The table below lists the electron affinity and minimum direct gap of 8 single layers that contain sulfur, calculated with HSEsol in VASP 6.6.1. The calculations were performed on structures that had been relaxed with PBEsol beforehand.

| crystal | electron affinity (eV) | minimum direct gap (eV) |
|---|---|---|
| Ti3SnS8 | 6.1 | 0.4 |
| Zr3SnS8 | 6.3 | 0.8 |
| Hf4TiSnS12 | 5.6 | 1.3 |
| GeSnSe2S2 | 5.5 | 1.3 |
| Zr2SeS3 | 5.1 | 1.5 |
| ZnBi2S4 | 4.7 | 2.0 |
| In2SeS | 4.1 | 2.7 |
| Cu2WS4 | 3.9 | 3.0 |

Among the crystals in the table, Zr3SnS8 has the largest electron affinity, at 6.3 eV, and Cu2WS4 has the smallest electron affinity, at 3.9 eV. In the majority of cases, the crystals of larger electron affinity are those of smaller minimum direct gap. One departure from the trend concerns Zr3SnS8 and Ti3SnS8. With 6.3 eV against 6.1 eV, Zr3SnS8 has the larger electron affinity, but its minimum direct gap (0.8 eV) is larger than that of Ti3SnS8 (0.4 eV). Averaged over the 4 crystals that contain tin, the electron affinity is 5.9 eV. The remaining crystals average 4.5 eV.